We look at 11 crystals that contain vanadium. The table gives their net spin moments per atom. The values were calculated in GPAW with PBE. The structures used here come from an earlier relaxation with PBE+D3(BJ). Note the mean atomic mass column. It is taken from the formula, not from the calculations.

| crystal | mean atomic mass (u) | net moment per atom (μB) |
|---|---|---|
| VPt3Te8 (P2/m) | 138 | 0.17 |
| HfVS4 (P-3m1) | 60 | 0.17 |
| VWSe2N2 (P4/mmm) | 70 | 0.19 |
| VW3Se4S4 (P3m1) | 87 | 0.06 |
| VPtSe2S2 (P3m1) | 78 | 0.19 |
| VSe2 (CdI2 type) | 70 | 0.00 |
| NbVW2S8 (P3m1) | 64 | 0.06 |
| TiVI6 (P-31m) | 108 | 0.31 |
| VWMo2S8 (P3m1) | 57 | 0.06 |
| VMoS4 (P-3m1) | 46 | 0.11 |
| VFeSe2S2 (P-6m2) | 55 | 0.35 |

There is no clear connection between the net spin moment per atom and the mean atomic mass in these data.